Comparing carbon-doped crystals that contain boron by change in volume per atom, distance to the site's neighbours and substitution energy

For each of 11 carbon-doped crystals that contain boron, the table gives the change in volume per atom, distance to the site's neighbours and substitution energy, computed with PET-OMat-S using the UPET code.

| crystal | crystal structure | defect | change in volume (%) | mean distance to neighbours (Å) | substitution energy (eV) |
|---|---|---|---|---|---|
| Sc3InB | Pm-3m | C-doped, cell of 35 atoms | -1.21 | 2.287 | -1.526 |
| Co2B | I4/mcm | C-doped, cell of 24 atoms | -0.38 | 2.120 | 1.937 |
| Zn3BN3 | P4/mmm | C-doped, cell of 28 atoms | 0.45 | 2.116 | 1.996 |
| WB2 | P6_3/mmc | C-doped, cell of 48 atoms | -0.27 | 1.803 | 1.779 |
| ReB2 | P6_3/mmc | C-doped, cell of 24 atoms | -0.61 | 1.798 | 1.700 |
| HfB2 | P6/mmm | C-doped, cell of 24 atoms | -0.99 | 1.779 | 1.834 |
| RuB2 | Pmmn | C-doped, cell of 24 atoms | -0.53 | 1.759 | 1.764 |
| ScNbB4 | Pmmm | C-doped, cell of 24 atoms | -0.99 | 1.739 | 1.306 |
| LaB6 | Pm-3m | C-doped, cell of 28 atoms | -1.14 | 1.681 | 1.338 |
| MnB2 | P6/mmm | C-doped, cell of 24 atoms | 1.11 | 1.637 | 1.816 |
| Ga3BAs4 | P-43m | C-doped, cell of 32 atoms | -4.06 | 1.620 | 1.653 |

C-doped Zn3BN3 has the highest substitution energy in the table, 1.996 eV, and C-doped Sc3InB the lowest substitution energy, -1.526 eV. The change in volume per atom and the substitution energy move together for most of these crystals, a larger change in volume per atom generally coming with a higher substitution energy. The comparison of C-doped RuB2 with C-doped HfB2 goes against the trend. With -0.53 % to -0.99 %, C-doped RuB2 has the larger change in volume per atom, but with 1.764 eV to 1.834 eV, its substitution energy is the lower of the two.

These energies are for neutral defects, with atoms exchanged against the pure elements.